# Crystals that contain arsenic: calculated Poisson's ratio and maximum zone-centre phonon frequency without LO shift

The values in the table below are the Poisson's ratio and maximum zone-centre phonon frequency without LO shift of 9 crystals that contain arsenic, calculated with SevenNet-l3i5+D3(BJ) using SevenNet.

| crystal | Poisson's ratio | max. phonon at Γ, no LO shift (cm⁻¹) |
|---|---|---|
| LiAsO3 (R-3c) | 0.2721 | 861.60 |
| In2AsP (P-4m2) | 0.2996 | 320.21 |
| In3As2P (C2) | 0.3084 | 315.44 |
| Ga3In4As7 (R3m) | 0.3132 | 236.58 |
| AuAsP2S7 (C2) | 0.3135 | 694.54 |
| Al4SbAs3 (Cm) | 0.3135 | 350.94 |
| Al4As3P (P3m1) | 0.3216 | 418.73 |
| In4SbAs2P (Amm2) | 0.3276 | 297.89 |
| TaBi2AsO8 (P2/c) | 0.3669 | 865.21 |

The Poisson's ratio ranges from 0.2721 for LiAsO3 up to 0.3669 for TaBi2AsO8. In this set of crystals, knowing the maximum zone-centre phonon frequency without LO shift tells you little about the Poisson's ratio.